We calculated the mean nearest-neighbour distance and density of 8 crystals that contain phosphorus with PBEsol, using the unnamed plane-wave code, and list them in the following table. Mean atomic masses follow directly from the formulas and are not calculation results.

| crystal | mean atomic mass (u) | mean nearest-neighbour distance (Å) | density (g/cm³) |
|---|---|---|---|
| Al2GaSb2P (Cm) | 66 | 2.47 | 4.3 |
| AlGaInAs2P (Cc) | 65 | 2.43 | 4.6 |
| Ga4SbP3 (R3m) | 62 | 2.38 | 4.6 |
| Ga5InAsP5 (Cm) | 58 | 2.32 | 4.5 |
| Al5Ga2InAs2P6 (P1) | 45 | 2.38 | 3.5 |
| NiP2 (Pa-3) | 40 | 2.21 | 5.1 |
| Al6AsPN4 (P3m1) | 27 | 1.99 | 3.3 |
| AlBPN (Pmm2) | 21 | 1.78 | 3.1 |

Of all entries, Al2GaSb2P has the largest mean nearest-neighbour distance, at 2.47 Å, and AlBPN the smallest mean nearest-neighbour distance, at 1.78 Å. The mean atomic mass is usually higher where the mean nearest-neighbour distance is larger. Exceptions exist. One is Al5Ga2InAs2P6, whose mean nearest-neighbour distance of 2.38 Å is larger than the 2.32 Å of Ga5InAsP5, while its mean atomic mass of 45 u is lower than the 58 u of Ga5InAsP5.